Crystals of space group Imm2: mean nearest-neighbour distance, formation energy and minimum optical phonon frequency

The mean nearest-neighbour distance, formation energy and minimum optical phonon frequency were calculated for 10 crystals of space group Imm2. The method is SevenNet-l3i5. The program is SevenNet 0.13.0.

```
crystal      mean nearest-neighbour distance (Å)  formation energy (eV/atom)  min. optical phonon at Γ (cm⁻¹)
Pd3Rh5W                                   2.7036                     -0.0731                               97
TaPd3Rh5                                  2.7044                     -0.2447                               90
Zr2HfTaMo2                                2.8596                      0.1029                               81
TaNb5As2P4                                2.5689                     -0.8744                               57
Zn3Sn2O5                                  2.0475                     -1.1782                               45
MgZn2Cd2Te5                               2.7526                     -0.5508                               31
MoSnTe2S2                                 2.5625                     -0.3673                               29
ZrHfNb2WN5                                2.1961                     -1.0824                              -95
Si2GeSnO8                                 1.8158                     -2.0121                             -132
ScAlInN3                                  2.1303                     -0.8428                             -132
```

The mean nearest-neighbour distance ranges from 1.8158 Å for Si2GeSnO8 to 2.8596 Å for Zr2HfTaMo2. Crystals with a higher formation energy mostly have a larger mean nearest-neighbour distance. The tendency does not hold for Pd3Rh5W and MgZn2Cd2Te5. The formation energy of Pd3Rh5W is higher (-0.0731 eV/atom, against -0.5508 eV/atom for MgZn2Cd2Te5). Its mean nearest-neighbour distance is smaller (2.7036 Å, against 2.7526 Å). Look at the sign of each phonon frequency. A negative sign marks an imaginary frequency, and the structure is then not stable in this form.